The maximum zone-centre phonon frequency without LO shift, mean nearest-neighbour distance and minimum optical phonon frequency given here for 9 crystals of three elements came from PBEsol calculations run in VASP.

```
crystal          structure  max. phonon at Γ, no LO shift (cm⁻¹)  mean nearest-neighbour distance (Å)  min. optical phonon at Γ (cm⁻¹)
Na2Be2O3            P2_1/c                                821.73                                1.803                            97.86
Na3VSe4              I-43m                                342.58                                2.545                            77.25
Cu2TeS               I-42d                                333.62                                2.291                            55.90
P2SeO2              I4/mmm                                481.96                                2.178                          −396.32
Sr4GeBr4             P-43m                                155.06                                3.054                            39.16
InFeO3    cubic perovskite                                621.29                                2.024                          −103.04
Ga3AlN4               P3m1                                756.96                                1.924                           107.18
AlSbP2                 R3m                                476.91                                2.420                            50.42
PtRhMo2               Pmm2                                229.87                                2.723                           121.04
```

A higher maximum zone-centre phonon frequency without LO shift tended to go with a smaller mean nearest-neighbour distance in this table. Not every pair followed it. Na3VSe4 had a higher maximum zone-centre phonon frequency without LO shift than Cu2TeS (342.58 cm⁻¹ against 333.62 cm⁻¹), but a mean nearest-neighbour distance of 2.545 Å, which was larger than the 2.291 Å of Cu2TeS. The mean nearest-neighbour distance was largest for Sr4GeBr4 and smallest for Na2Be2O3, with values of 3.054 Å and 1.803 Å. A negative frequency in the phonon table stood for an imaginary one, which meant that the structure was not stable in this form.